What follows is a table of work function, surface energy and net spin moment per atom for 12 films with (001) faces, computed with VASP at the PBEsol level.

| crystal | crystal structure | film | work function (eV) | surface energy (J/m²) | net moment per atom (μB) |
|---|---|---|---|---|---|
| PrN(001) | rock salt | 5.0 Å | 1.892 | 0.82 | 1.0 |
| Fe4Co(001) | I4/mmm | 21.1 Å | 4.017 | 3.05 | 2.3 |
| HfVO4(001) | P2_1/c | 10.2 Å | 4.253 | 1.13 | 0.2 |
| Co2Rh(001) | Immm | 15.4 Å | 4.521 | 2.59 | 1.3 |
| Fe2Ni(001) | Cmcm | 5.1 Å | 4.544 | 2.70 | 2.1 |
| Ni2Pt(001) | Immm | 7.7 Å | 4.660 | 2.32 | 0.6 |
| Co(001) | fcc | 6.9 Å | 4.723 | 2.94 | 1.7 |
| CrB(001) | Cmcm | 8.7 Å | 4.817 | 4.31 | 0.2 |
| MnFe2(001) | Fmmm | 17.9 Å | 4.990 | 2.92 | 1.7 |
| MnFe2Ni3(001) | P2/m | 6.1 Å | 4.996 | 2.52 | 1.7 |
| CoCu(001) | P2/m | 14.2 Å | 5.028 | 1.95 | 0.8 |
| MnO2(001) | rutile | 7.1 Å | 5.566 | 2.00 | 0.8 |

In this table, the net spin moment per atom and the work function show no clear relation to each other. The work function is largest for MnO2(001), with 5.566 eV, and smallest for PrN(001), with 1.892 eV.